# Crystals that contain strontium: degree of spin polarisation near the Fermi level and mean nearest-neighbour distance

Here are 14 crystals that contain strontium. The columns show degree of spin polarisation near the Fermi level and mean nearest-neighbour distance. These are calculated values. The method is r2SCAN, and the program is the unnamed code. One column is not computed: the mean atomic mass. It is taken from the formula.

\begin{tabular}{lrrrr}
\hline
crystal & structure & degree of spin polarisation (\%) & mean atomic mass (u) & mean nearest-neighbour distance (Å) \\
\hline
SrVNiAs2 & I-4m2 & 37 & 69.42 & 2.5927 \\
SrTiBi2O6 & P4/mmm & 1 & 64.94 & 2.3108 \\
Sr2WMoO6 & Fm-3m & 49 & 55.10 & 2.1343 \\
SrEuCuO4 & I4mm & 76 & 52.45 & 2.0692 \\
SrLuFe2O5 & P4/mmm & 60 & 50.47 & 2.0864 \\
Sr2MgReO6 & Fm-3m & 99 & 48.17 & 2.0972 \\
SrRuO3 & cubic perovskite & 66 & 47.34 & 2.1328 \\
SrRuO3 & Imma & 99 & 47.34 & 2.0850 \\
Sr2MnO3 & Immm & 5 & 46.36 & 2.1373 \\
Sr2ZrRuO6 & P4/mmm & 88 & 46.35 & 2.1604 \\
SrCuO2 & Cmcm & 69 & 45.79 & 2.1016 \\
Sr2TiRuO6 & P4/mmm & 90 & 42.02 & 2.1105 \\
Sr2CrMoO6 & Fm-3m & 100 & 41.92 & 2.1134 \\
Sr2CrO4 & I4/mmm & 100 & 41.60 & 2.0869 \\
\hline
\end{tabular}

Compare Sr2MnO3 with Sr2ZrRuO6. The mean atomic mass is almost equal, 46.36 u against 46.35 u. The degree of spin polarisation near the Fermi level is not: 5 % against 88 %. A higher mean atomic mass mostly goes with a lower degree of spin polarisation near the Fermi level. The link is not strict. SrEuCuO4 and Sr2MnO3 break this trend. SrEuCuO4 has the higher mean atomic mass of the two, 52.45 u against 46.36 u. Yet its degree of spin polarisation near the Fermi level is higher: 76 % against 5 %. A further exception follows. For Sr2MgReO6, the mean atomic mass is 48.17 u. For SrCuO2, it is 45.79 u. So Sr2MgReO6 has the higher mean atomic mass. But the degree of spin polarisation near the Fermi level of Sr2MgReO6 is higher, at 99 % against 69 % for SrCuO2.